The table below lists the net spin moment per atom and density of states near the Fermi level of 9 films with (111) faces, which I calculated with PBEsol in FLEUR.

```
crystal,film,net moment per atom (μB),DOS within 0.2 eV of the Fermi level (states/eV per atom)
Fe13Mo2(111),"12 Å, Mo at the surface",1.7,0.831
LaGdPt6(111),"9 Å, La at the surface",0.9,0.927
GaNi3(111),"8 Å, Ga at the surface",0.2,1.008
Fe6AuPt(111),"8 Å, Au at the surface",2.1,1.099
Fe6PdPt(111),"8 Å, Pd at the surface",2.1,1.174
Fe(111),"12 Å, Fe at the surface",2.2,1.225
Co2Rh3(111),"11 Å, Co at the surface",0.9,1.409
Ti2V7(111),"8 Å, Ti at the surface",0.2,1.519
Fe2Au(111),"7 Å, Fe at the surface",2.0,1.520
```

If I average the net spin moment per atom over the 5 crystals that contain iron, I get 2.0 μB. For the rest the mean is 0.6 μB. If there is a connection between net spin moment per atom and density of states near the Fermi level in these crystals, the table does not show it clearly.